**Volume per atom, density and formation energy of crystals of two elements from calculation**

The table below collects the calculated volume per atom, density and formation energy of 14 crystals of two elements, obtained with r2SCAN+D3(BJ) in GPAW. Unlike the other columns, the mean atomic mass comes from the formula, not from the calculations.

| crystal | structure | volume per atom (Å³) | density (g/cm³) | formation energy (eV/atom) | mean atomic mass (u) |
|---|---|---|---|---|---|
| AlP | WC type | 16.377 | 2.938 | -0.155 | 28.98 |
| SiS2 | Ibam | 24.065 | 2.121 | -0.814 | 30.74 |
| ZnO | zinc blende | 11.645 | 5.802 | -1.631 | 40.69 |
| MoS2 | P6_3/mmc | 17.863 | 4.960 | -1.073 | 53.36 |
| SiSe2 | Ibam | 27.713 | 3.716 | -0.485 | 62.01 |
| ZnSe | NiAs type | 18.567 | 6.455 | -0.524 | 72.18 |
| TiSe5 | Cmcm | 24.075 | 5.089 | -0.643 | 73.79 |
| ZrSe2 | I4_1/amd | 26.134 | 5.277 | -1.437 | 83.06 |
| MoSe2 | P6_3/mmc | 20.401 | 6.888 | -0.761 | 84.63 |
| CuTe | Pmmn | 22.393 | 7.087 | -0.061 | 95.57 |
| TiTe2 | CdI2 type | 26.774 | 6.266 | -0.830 | 101.02 |
| HfSe2 | CdI2 type | 25.030 | 7.440 | -1.563 | 112.14 |
| In2Te3 | R-3m | 30.555 | 6.657 | -0.372 | 122.49 |
| HgSe | zinc blende | 29.333 | 7.913 | -0.267 | 139.78 |

With 7.913 g/cm³, HgSe has the highest density in the table, and SiS2 has the lowest, at 2.121 g/cm³. Crystals with a higher density mostly have a higher mean atomic mass as well.

Against this tendency, ZnO has a higher density than SiSe2 (5.802 g/cm³ against 3.716 g/cm³) but a lower mean atomic mass (40.69 u against 62.01 u). SiSe2 is the less dense of the two despite its heavier atoms, because they take up more room (a volume per atom of 27.713 Å³ against 11.645 Å³ for ZnO). A further exception is found for ZnSe and ZrSe2. ZnSe has the higher density (6.455 g/cm³ against 5.277 g/cm³), yet its mean atomic mass of 72.18 u is lower than the 83.06 u of ZrSe2. The lower density of ZrSe2 compared with ZnSe comes from its larger volume per atom, 26.134 Å³ against 18.567 Å³, which more than offsets its heavier atoms.